We calculated the density and lattice parameter a of 6 crystals of space group P-4m2 that contain tellurium with r2SCAN+rVV10, using VASP, and collected the results in the table. Mean atomic masses were taken from the formulas, not from the calculations.

| crystal | density (g/cm³) | mean atomic mass (u) | a (Å) |
|---|---|---|---|
| HgPbTe2 | 6.7 | 166 | 4.7577 |
| MgCdTe2 | 4.8 | 98 | 4.5927 |
| Hg2TeS | 7.7 | 140 | 4.4180 |
| Cd2TeS | 5.4 | 96 | 4.3953 |
| Mg2TeS | 3.2 | 52 | 4.2878 |
| Zn2TeS | 5.1 | 73 | 4.0696 |

The lattice parameter a ranges from 4.0696 Å for Zn2TeS up to 4.7577 Å for HgPbTe2. Where the lattice parameter a is larger, the mean atomic mass is usually higher too.

Not every pair follows this. For MgCdTe2 and Hg2TeS the lattice parameter a is 4.5927 Å and 4.4180 Å, and the mean atomic mass is 98 u and 140 u, so MgCdTe2 has the larger lattice parameter a but the lower mean atomic mass. A series in which one element moves down its group shows the lattice parameter a increasing at every step: Zn2TeS 4.0696 Å, Cd2TeS 4.3953 Å, Hg2TeS 4.4180 Å.